The Young's modulus, minimum direct gap and elastic constant C12 in this table come from PBEsol calculations in the unnamed code and cover 12 crystals that contain tellurium.

| crystal | structure | Young's modulus (GPa) | minimum direct gap (eV) | C12 (GPa) |
|---|---|---|---|---|
| Mg5Te4S | I-4m2 | 33 | 2.140 | 26 |
| MgTe | NiAs type | 60 | 1.956 | 38 |
| LiAl2AgTe4 | I-4 | 40 | 1.801 | 30 |
| Li3BiTe3 | R3c | 25 | 1.761 | 16 |
| Mg2TeSe | R3m | 36 | 1.667 | 31 |
| Mg2AlAuTe4 | I-42m | 39 | 1.145 | 40 |
| Mg2ZnCdTe4 | P3m1 | 36 | 1.116 | 32 |
| Al2HgTe4 | P-42m | 42 | 0.953 | 35 |
| CaGaInTe4 | I-4 | 28 | 0.784 | 16 |
| Na2LiCuTe2 | P-6m2 | 44 | 0.720 | 32 |
| BeCd5Te4Se2 | P3m1 | 42 | 0.253 | 36 |
| Zn6TeSeS4 | P3m1 | 81 | 0.166 | 51 |

The highest Young's modulus in the table belongs to Zn6TeSeS4 (81 GPa), the lowest to Li3BiTe3 (25 GPa). Crystals with a higher Young's modulus mostly have a higher elastic constant C12 as well, though not in every case.

One exception is Na2LiCuTe2: its Young's modulus is higher than that of Mg2AlAuTe4 (44 GPa against 39 GPa), yet its elastic constant C12 is lower (32 GPa against 40 GPa). A further case is LiAl2AgTe4 compared with Mg2ZnCdTe4. Its Young's modulus is higher (40 GPa versus 36 GPa), and still the elastic constant C12 comes out lower for LiAl2AgTe4, at 30 GPa against 32 GPa for Mg2ZnCdTe4. For the crystals that contain selenium, 3 in all, the Young's modulus averages 53 GPa. For the remaining ones it averages 39 GPa.

Whether these crystals can all be made is outside what the calculations show, and a few of them exist only on paper.